Calculated values of lattice parameter a, elastic constant C44 and elastic constant C11 are given for 10 crystals with the fcc structure. The calculations used PBE in Quantum ESPRESSO 7.5.

```
crystal  a (Å)  C44 (GPa)  C11 (GPa)
Ge       4.287      15.74         59
Rh       3.832     187.10        414
Re       3.914     214.53        554
In       4.788       8.24         37
Ag       4.148      42.46        112
Pm       5.149      30.59         55
Tc       3.869     174.05        436
Sc       4.619      31.59         70
La       5.270      20.12         39
Y        5.062      31.30         58
```

Values of elastic constant C44 range from 8.24 GPa for In to 214.53 GPa for Re. Where the elastic constant C44 is higher, the elastic constant C11 is mostly higher too. Pm and Ge run against this: Pm has the higher elastic constant C44 (30.59 GPa against 15.74 GPa), yet its elastic constant C11 is lower, 55 GPa against 59 GPa.